The density of states near the Fermi level, band gap and net spin moment per atom of 18 crystals that contain manganese were calculated with HSE06, using the unnamed plane-wave code, and are collected in the table. Not all of these crystals are necessarily accessible. Calculations of this kind do not decide the question, and some crystals exist only on paper.

| crystal | DOS within 0.2 eV of the Fermi level (states/eV per atom) | band gap (eV) | net moment per atom (μB) |
|---|---|---|---|
| MnFe7 (Fm-3m) | 0.49 | 0.0 | 3.179 |
| Mn2N (P-31m) | 0.09 | 0.0 | 3.004 |
| MnCo (CsCl type) | 0.82 | 0.0 | 2.880 |
| MnCo5Pt2 (I4/mmm) | 0.23 | 0.0 | 1.857 |
| MnCo5Ni2 (I4/mmm) | 0.26 | 0.0 | 1.857 |
| Mn2SiGe (P2_1) | 0.41 | 0.0 | 1.760 |
| Mn4C3O (R-3m) | 0.26 | 0.0 | 1.670 |
| MnCoAuGe (F-43m) | 0.18 | 0.0 | 1.617 |
| MnCoPtGe (F-43m) | 0.16 | 0.0 | 1.504 |
| MnAlNi2 (Heusler) | 0.19 | 0.0 | 1.493 |
| MnB (I4_1/amd) | 0.31 | 0.0 | 1.368 |
| MnCo2Ge (Heusler) | 0.44 | 0.0 | 1.346 |
| MnCoRhGe (F-43m) | 0.28 | 0.0 | 1.325 |
| MnCoIrGe (F-43m) | 0.24 | 0.0 | 1.291 |
| MnAlCu2 (Heusler) | 0.28 | 0.0 | 1.045 |
| Mn2Ir7 (P-31m) | 0.50 | 0.0 | 0.764 |
| MnNi4Ge3 (Im-3m) | 0.24 | 0.0 | 0.576 |
| Sr2MnO3 (Immm) | 0.08 | 0.0 | 0.573 |

Sorting the crystals by net spin moment per atom does not produce any clear ordering in density of states near the Fermi level. The net spin moment per atom ranges from 0.573 μB for Sr2MnO3 to 3.179 μB for MnFe7.